19 crystals of space group Fm-3m. Columns: formation energy and Poisson's ratio. Values calculated with SevenNet-l3i5, run in SevenNet.

| crystal | formation energy (eV/atom) | Poisson's ratio |
|---|---|---|
| RbKCa2F6 | −3.496 | 0.2585 |
| Ba2HfTiO6 | −3.229 | 0.2511 |
| SrEuTi2O6 | −3.145 | 0.2621 |
| K2MgZnF6 | −2.968 | 0.2734 |
| SrHf2PbO6 | −2.957 | 0.2700 |
| SrTi2PbO6 | −2.716 | 0.2650 |
| LaAl2BiO6 | −2.661 | 0.2644 |
| RbKCd2F6 | −2.486 | 0.3185 |
| HfTiPb2O6 | −2.417 | 0.3440 |
| Ba2MgTeO6 | −2.272 | 0.2235 |
| SrCaSn2O6 | −2.116 | 0.2530 |
| Cs2WCl6 | −1.467 | 0.3449 |
| Rb2WCl6 | −1.431 | 0.3466 |
| K2WCl6 | −1.406 | 0.3493 |
| Y6Al2O | −0.872 | 0.3452 |
| Y6Al2N | −0.653 | 0.3889 |
| TiPd7 | −0.328 | 0.3612 |
| AlMo3 | −0.090 | 0.4266 |
| Fe7Cu | 0.066 | 0.3564 |

- The highest Poisson's ratio belongs to AlMo3 (0.4266) and the lowest to Ba2MgTeO6 (0.2235).
- Where the formation energy is higher, the Poisson's ratio is mostly higher too.
- Ba2MgTeO6 vs K2MgZnF6: the formation energy of Ba2MgTeO6 is higher (−2.272 eV/atom vs −2.968 eV/atom), its Poisson's ratio lower (0.2235 vs 0.2734). Contrary to the trend.